# Results for films with (110) faces that contain oxygen: minimum direct gap and surface energy

Each row is one of 16 films with (110) faces that contain oxygen. The columns hold the minimum direct gap and surface energy. We calculated them in GPAW with PBE.

| crystal | crystal structure | film | minimum direct gap (eV) | surface energy (J/m²) |
|---|---|---|---|---|
| SiCO4(110) | C222_1 | 9.0 Å | 4.8 | −0.172 |
| CaV2O6(110) | C2/m | 13.8 Å | 2.5 | 0.434 |
| SnPbO2(110) | Imma | 5.9 Å | 1.7 | 0.502 |
| Mg2ZnCdO4(110) | P4mm | 8.9 Å | 1.7 | 0.540 |
| ScAsO4(110) | I4_1/amd | 9.7 Å | 3.2 | 0.687 |
| CdO(110) | zinc blende | 9.1 Å | 0.5 | 0.697 |
| In2Ge2O7(110) | C2/m | 10.6 Å | 1.7 | 0.728 |
| ScPO4(110) | I4_1/amd | 9.4 Å | 4.1 | 0.737 |
| Sc2Si2O7(110) | C2/m | 5.1 Å | 3.6 | 0.881 |
| TiO2(110) | I4_1/amd | 5.4 Å | 2.8 | 0.881 |
| TiSnO4(110) | I4_1md | 7.1 Å | 2.1 | 0.885 |
| ZnO(110) | zinc blende | 4.9 Å | 1.5 | 0.916 |
| Ti2N2O(110) | Cmc2_1 | 5.2 Å | 2.2 | 1.115 |
| MgZn2O3(110) | Cmc2_1 | 9.7 Å | 1.9 | 1.227 |
| CaO(110) | rock salt | 10.2 Å | 2.2 | 1.460 |
| MgO(110) | rock salt | 12.0 Å | 2.1 | 2.145 |

There is no clear link between the minimum direct gap and the surface energy here. Among the crystals that contain magnesium, 3 in all, the mean surface energy is 1.304 J/m². Among the others it is 0.750 J/m². Of all crystals here, MgO(110) has the highest surface energy: 2.145 J/m². SiCO4(110) has the lowest surface energy: −0.172 J/m².